Table of density and volume per atom for crystals of space group Pm

This table holds calculated density and volume per atom for 10 crystals of space group Pm. The method is r2SCAN, the program VASP 6.6.1. The mean atomic mass is not a calculated result but follows from the formula.

| crystal | density (g/cm³) | mean atomic mass (u) | volume per atom (Å³) |
|---|---|---|---|
| CsNaGe2Br6 | 3.65 | 78.06 | 35.51 |
| AlGa2In5Sb5P3 | 5.14 | 90.14 | 29.15 |
| Zn3CdO4 | 5.99 | 46.57 | 12.92 |
| AlIn3AsN3 | 6.00 | 61.05 | 16.91 |
| TiNi3Si3Ge | 6.00 | 47.60 | 13.17 |
| Zr2HfTiSi4 | 6.45 | 65.14 | 16.77 |
| ZnHg3SeS3 | 6.94 | 105.29 | 25.20 |
| Co6Pd2Si7Ge | 6.97 | 52.23 | 12.44 |
| Hf2VNiSi4 | 7.79 | 72.37 | 15.42 |
| Pd2PtIrSi4 | 10.06 | 89.06 | 14.71 |

CsNaGe2Br6 has the largest volume per atom, 35.51 Å³, and Co6Pd2Si7Ge the smallest, 12.44 Å³. The mean atomic mass mostly rises with the volume per atom: a larger volume per atom tends to mean a higher mean atomic mass. One exception is AlIn3AsN3. Its volume per atom is larger than that of Pd2PtIrSi4, 16.91 Å³ against 14.71 Å³, but its mean atomic mass is lower, 61.05 u against 89.06 u. CsNaGe2Br6 is a further exception: its volume per atom is larger than that of ZnHg3SeS3 (35.51 Å³ against 25.20 Å³), yet its mean atomic mass is lower (78.06 u against 105.29 u). The mean volume per atom is 14.50 Å³ among the 5 crystals that contain silicon and 23.94 Å³ among the rest.